# Results for point defects in crystals that contain barium: density of states near the Fermi level and change in volume per atom

Each row is one of 11 point defects in crystals that contain barium. The columns hold the density of states near the Fermi level and change in volume per atom. We calculated them in GPAW with r2SCAN.

```
crystal   crystal structure                                                                 defect  DOS within 0.4 eV of the Fermi level (states/eV per atom)  change in volume (%)
BaBiO3                 C2/m                                                                16.7% N                                                      0.111                 -2.89
BaCuP              P6_3/mmc                                             Ge-doped, cell of 24 atoms                                                      0.221                  1.39
BaAl4                I4/mmm                                                                  20% K                                                      0.238                 -0.71
BaTaO3     cubic perovskite                                                                 25% Nb                                                      0.247                  0.17
BaAl9Fe2             P6/mmm                                                                 25% Au                                                      0.335                  3.07
BaAg2Ge2             I4/mmm                                                                 25% Ga                                                      0.365                  0.31
BaPtP                 P2_13                                                                 25% Te                                                      0.420                  7.17
BaSi2             CdI2 type                                                               16.7% Ta                                                      0.427                 -1.37
BaAlGe                P-6m2  Sn-doped, +2.25% biaxial strain in the (0001) plane, cell of 24 atoms                                                      0.480                  0.12
BaRu2As2             I4/mmm                                                                 25% Zn                                                      0.518                 -0.80
BaRh2As2             I4/mmm                                                                 25% Pt                                                      0.754                  1.10
```

The largest change in volume per atom belongs to BaPtP with 25% Te (7.17 %). The smallest change in volume per atom belongs to BaBiO3 with 16.7% N (-2.89 %). Sort the crystals by the change in volume per atom, and the density of states near the Fermi level shows no clear pattern.